Summary of change in volume per atom and distance to the site's neighbours for boron-doped crystals that contain carbon

Below are 9 boron-doped crystals that contain carbon. Their change in volume per atom and distance to the site's neighbours were calculated using PET-MAD-S 1.6 as implemented in UPET 0.3.1.

| crystal | crystal structure | defect | change in volume (%) | mean distance to neighbours (Å) |
|---|---|---|---|---|
| SiC7 | P-43m | B-doped, cell of 32 atoms | 0.902 | 1.70 |
| HfTi2CN2 | I4/mmm | B-doped, cell of 30 atoms | 0.761 | 2.19 |
| HfTaC2 | R-3m | B-doped, cell of 28 atoms | 0.720 | 2.29 |
| TiTaC2 | R-3m | B-doped, cell of 28 atoms | 0.679 | 2.23 |
| Si9C | R3m | B-doped, cell of 40 atoms | 0.646 | 1.99 |
| Mo2C | Pbcn | B-doped, cell of 24 atoms | 0.618 | 2.14 |
| CrMoCN | P-6m2 | B-doped, cell of 32 atoms | 0.525 | 2.16 |
| Ti5WC6 | C2/m | B-doped, cell of 36 atoms | 0.501 | 2.20 |
| Ge3Sn2C | P3m1 | B-doped, cell of 24 atoms | 0.492 | 2.05 |

The distance to the site's neighbours ranges from 1.70 Å for B-doped SiC7 to 2.29 Å for B-doped HfTaC2. Knowing the distance to the site's neighbours of a crystal here says little about its change in volume per atom.

Although their distances to the site's neighbours are close, at 2.19 Å for B-doped HfTi2CN2 and 2.20 Å for B-doped Ti5WC6, the changes in volume per atom differ clearly: 0.761 % against 0.501 %. Of the crystals listed, 3 contain titanium. Their mean distance to the site's neighbours is 2.21 Å, compared with 2.06 Å for the rest.